**A survey of crystals of space group R3m that contain phosphorus: computed elastic constant C11, elastic constant C44 and lattice parameter a**

For 15 crystals of space group R3m that contain phosphorus, the elastic constant C11, elastic constant C44 and lattice parameter a listed in the table are results of calculations carried out with tblite at the GFN1-xTB level.

| crystal | C11 (GPa) | C44 (GPa) | a (Å) |
|---|---|---|---|
| In4BiAsP2 | 78.2 | 14.50 | 4.405 |
| In7As5P2 | 82.2 | 13.57 | 4.271 |
| In4P3N | 102.3 | 19.62 | 4.115 |
| Al2In3P5 | 109.6 | 24.88 | 4.109 |
| Ga2In3P5 | 112.2 | 27.01 | 4.107 |
| Al3GaIn3P7 | 109.7 | 26.43 | 4.056 |
| Al2Ga3As2P3 | 117.2 | 30.53 | 3.989 |
| Al4GaAs4P | 113.3 | 26.14 | 3.963 |
| Al5As4P | 115.0 | 25.33 | 3.937 |
| Al7AsP6 | 125.1 | 31.95 | 3.932 |
| Al5P4N | 125.4 | 30.75 | 3.851 |
| Al4AsP2N | 122.2 | 25.93 | 3.818 |
| B4SbAsP2 | 318.4 | 101.24 | 3.349 |
| B4AsP3 | 354.7 | 121.29 | 3.258 |
| AlB3P2N2 | 292.6 | 98.54 | 3.103 |

The data suggest that the elastic constant C11 is generally lower in crystals whose lattice parameter a is larger. One departure from the trend concerns Ga2In3P5 and Al3GaIn3P7. Although the lattice parameter a of Ga2In3P5 is larger, at 4.107 Å compared with 4.056 Å, its elastic constant C11 is higher, 112.2 GPa against 109.7 GPa. A mean lattice parameter a of 3.237 Å is found for the 3 crystals that contain boron, whereas the others reach an average of 4.046 Å.